**Computed Young's modulus, elastic constant C12, band gap and elastic constant C13 for a set of crystals that contain copper**

For 15 crystals that contain copper, the Young's modulus, elastic constant C12, band gap and elastic constant C13 were calculated with GFN1-xTB, using tblite. The table collects the results.

| crystal | Young's modulus (GPa) | C12 (GPa) | band gap (eV) | C13 (GPa) |
|---|---|---|---|---|
| Cu2HgI4 (I-42m) | 28.60 | 13.41 | 2.874 | 13.78 |
| CuI (wurtzite) | 47.79 | 43.21 | 2.697 | 37.29 |
| Cu2HgBr4 (I-42m) | 19.19 | 11.68 | 2.489 | 12.22 |
| CuBr (wurtzite) | 32.36 | 42.80 | 2.211 | 39.19 |
| CuCl (wurtzite) | 34.53 | 51.55 | 1.786 | 48.34 |
| CuAgCl2 (R3m) | 21.47 | 40.44 | 1.702 | 42.95 |
| CuAg3I4 (R-3m) | 50.87 | 47.02 | 1.589 | 53.37 |
| Cu3IBr2 (P-3m1) | 60.62 | 54.15 | 1.294 | 53.44 |
| CuAg3Br4 (R-3m) | 32.65 | 45.52 | 1.288 | 54.65 |
| CuAg3Br2Cl2 (R-3m) | 33.69 | 49.67 | 1.216 | 61.50 |
| Cu2ICl (R-3m) | 66.43 | 59.56 | 1.004 | 57.02 |
| Cu5AuCl6 (R3) | 27.59 | 49.38 | 0.978 | 48.34 |
| CuAg3Cl4 (R-3m) | 35.15 | 50.65 | 0.787 | 68.93 |
| Cu5Cl4F (I4/mmm) | 22.31 | 57.44 | 0.508 | 53.50 |
| Cu3AuCl4 (I4/mmm) | 42.79 | 73.67 | 0.000 | 58.32 |

Of all entries, Cu2HgI4 shows the largest band gap and Cu3AuCl4 the smallest band gap. As a rule, though not without exceptions, a larger band gap goes with a lower elastic constant C13 in this table. Compare CuAg3Br2Cl2 with Cu5Cl4F: a larger band gap for CuAg3Br2Cl2 (1.216 eV against 0.508 eV) comes with a higher elastic constant C13 (61.50 GPa against 53.50 GPa). Another exception: CuAg3Br4 has a larger band gap than Cu5AuCl6 (1.288 eV against 0.978 eV), yet its elastic constant C13 is higher, 54.65 GPa compared with 48.34 GPa. Changing one element down its group gives the series CuCl 1.786 eV, CuBr 2.211 eV, CuI 2.697 eV, in which the band gap rises at each step.